This entry gives volume per atom and density for 10 crystals of two elements. The values come from PBEsol calculations in the unnamed plane-wave code. The mean atomic mass is not a calculated result. It follows from the formula.

```
crystal            mean atomic mass (u)  volume per atom (Å³)  density (g/cm³)
LuSe (wurtzite)                     127                28.047             7.52
AuSn (P6_3/mmc)                     158                26.923             9.73
RhTe2 (CdI2 type)                   119                23.356             8.49
PtSn (NiAs type)                    157                20.048            13.00
AuPd2 (fluorite)                    137                18.542            12.23
Al3Pt5 (Cmmm)                       132                14.418            15.21
MoO3 (P2_1/c)                        36                13.628             4.38
Al3Rh5 (Cmmm)                        74                13.404             9.22
Al2Ni (I4/mmm)                       38                13.133             4.75
CoS2 (Pa-3)                          41                13.081             5.21
```

LuSe has the largest volume per atom in the table, 28.047 Å³. CoS2 has the smallest volume per atom, 13.081 Å³. There is a tendency here. Crystals with a larger volume per atom usually have a higher mean atomic mass. LuSe goes against this: its volume per atom is larger than that of PtSn (28.047 Å³ against 20.048 Å³), yet its mean atomic mass is lower (127 u against 157 u). A further case runs against the trend. RhTe2 has a larger volume per atom than AuPd2 (23.356 Å³ and 18.542 Å³). Even so, the mean atomic mass of RhTe2 is lower than that of AuPd2 (119 u and 137 u). The mean volume per atom is 13.652 Å³ over the 3 crystals that contain aluminium. Over the others it is 20.518 Å³.